Crystals of two elements: mean nearest-neighbour distance and density

r2SCAN calculations in VASP 6.6.1 gave the mean nearest-neighbour distance and density listed here for 10 crystals of two elements.

| crystal | mean nearest-neighbour distance (Å) | density (g/cm³) |
|---|---|---|
| RbI (rock salt) | 3.70 | 3.47 |
| SrIr2 (cubic Laves) | 2.88 | 13.68 |
| Al2Ga (CdI2 type) | 2.82 | 4.22 |
| PtSn4 (Ccce) | 2.80 | 9.29 |
| CuBi (rock salt) | 2.79 | 10.47 |
| Ru3W (R-3m) | 2.65 | 14.02 |
| Pd3As (I-4) | 2.50 | 10.65 |
| LaB2 (P6/mmm) | 2.24 | 6.44 |
| RuO2 (fluorite) | 2.08 | 7.98 |
| Mo5B6 (Cmmm) | 2.05 | 8.32 |

Across these crystals, mean nearest-neighbour distance and density do not follow each other in any clear way. The density ranges from 3.47 g/cm³ for RbI to 14.02 g/cm³ for Ru3W.